Tabulated maximum shift of a host atom and outward shift of the neighbours of point defects in crystals that contain germanium

This table collects the maximum shift of a host atom and outward shift of the neighbours of 8 point defects in crystals that contain germanium. Each value was calculated in tblite 0.8.0 with GFN1-xTB.

```
crystal	crystal structure	defect	max. shift of a host atom (Å)	mean outward shift of neighbours (Å)
Si3Ge4Sn3	R3m	Ge-on-Si antisite (next to 1 Ge and 3 Si), cell of 30 atoms	0.05	0.0
SiGe	C2/m	Si-on-Ge antisite, −1% biaxial strain in the (11-20) plane, cell of 36 atoms	0.06	0.0
SiGe2Sn	Pmn2_1	Ge-on-Si antisite, cell of 32 atoms	0.06	0.0
SiGeSn2	P-4m2	Sn-on-Ge antisite, +0.5% biaxial strain in the (001) plane, cell of 32 atoms	0.15	0.1
SiGe5	Imm2	Si vacancy, +1% biaxial strain in the (001) plane, cell of 29 atoms	0.16	-0.1
Ge7Sn	I-42m	Ge vacancy (site 3 of 3), cell of 31 atoms	0.20	-0.2
Si3Ge4Sn	Amm2	Sn vacancy, cell of 31 atoms	0.41	-0.3
SiGe7Sn4	P3m1	Sn vacancy (site 2 of 4), cell of 35 atoms	0.51	-0.5
```

In general, a larger maximum shift of a host atom goes with a smaller outward shift of the neighbours, although the trend is not strict. The trend does not hold for the Sn-on-Ge antisite in SiGeSn2 and the Ge-on-Si antisite in Si3Ge4Sn3. Although the maximum shift of a host atom of the Sn-on-Ge antisite in SiGeSn2 is larger, at 0.15 Å compared with 0.05 Å, its outward shift of the neighbours is larger: 0.1 Å against 0.0 Å. Of all entries, the Sn vacancy in SiGe7Sn4 shows the largest maximum shift of a host atom and the Ge-on-Si antisite in Si3Ge4Sn3 the smallest, with values of 0.51 Å and 0.05 Å.